## Computed maximum gap near the Fermi level, change in volume per atom and distance to the site's neighbours of selected point defects in crystals that contain carbon

We calculated the maximum gap near the Fermi level, change in volume per atom and distance to the site's neighbours of 10 point defects in crystals that contain carbon with GFN1-xTB, using tblite. The results are collected in the table.

<table>
<tr><th>crystal</th><th>crystal structure</th><th>defect</th><th>max. gap near the Fermi level (eV)</th><th>change in volume (%)</th><th>mean distance to neighbours (Å)</th></tr>
<tr><td>SiC3</td><td>P3m1</td><td>As-doped, cell of 36 atoms</td><td>0.806</td><td>0.539</td><td>1.997</td></tr>
<tr><td>GeC</td><td>P3m1</td><td>N-doped, cell of 30 atoms</td><td>1.973</td><td>1.728</td><td>2.092</td></tr>
<tr><td>C</td><td>diamond</td><td>B-doped, cell of 54 atoms</td><td>5.894</td><td>0.540</td><td>1.583</td></tr>
<tr><td>Si5SnC6</td><td>P3m1</td><td>Al-doped, cell of 48 atoms</td><td>1.902</td><td>−0.461</td><td>2.013</td></tr>
<tr><td>Si6SnC7</td><td>R3m</td><td>4.76% P</td><td>1.239</td><td>2.448</td><td>2.240</td></tr>
<tr><td>Si7SnC8</td><td>Pm</td><td>12.5% N</td><td>1.629</td><td>−0.701</td><td>1.944</td></tr>
<tr><td>SiC7</td><td>P-42m</td><td>B-doped, +0.8% biaxial strain in the (001) plane, cell of 32 atoms</td><td>3.735</td><td>0.542</td><td>1.728</td></tr>
<tr><td>Si3SnC4</td><td>P-43m</td><td>Ga-doped, cell of 32 atoms</td><td>2.009</td><td>0.172</td><td>2.076</td></tr>
<tr><td>Si4SnC5</td><td>R3m</td><td>P-doped, cell of 30 atoms</td><td>1.480</td><td>3.426</td><td>2.218</td></tr>
<tr><td>SiC</td><td>R-3m</td><td>12.5% Ga</td><td>0.373</td><td>2.316</td><td>2.098</td></tr>
</table>

Of the crystals in the table, P-doped Si4SnC5 has the largest change in volume per atom (3.426 %) and Si7SnC8 with 12.5% N the smallest (−0.701 %). In most cases, the crystals with a larger distance to the site's neighbours are also those with a larger change in volume per atom. The tendency does not hold for Al-doped Si5SnC6 and B-doped C. With 2.013 Å against 1.583 Å, Al-doped Si5SnC6 has the larger distance to the site's neighbours, but with −0.461 % against 0.540 %, its change in volume per atom is smaller. Ga-doped Si3SnC4 and B-doped SiC7 form a further exception. Of the two, Ga-doped Si3SnC4 has the larger distance to the site's neighbours, 2.076 Å versus 1.728 Å for B-doped SiC7. Its change in volume per atom, however, is smaller: 0.172 % for Ga-doped Si3SnC4 and 0.542 % for B-doped SiC7. Ga-doped Si3SnC4 and SiC with 12.5% Ga have nearly the same distance to the site's neighbours (2.076 Å and 2.098 Å) but clearly different change in volume per atom (0.172 % and 2.316 %).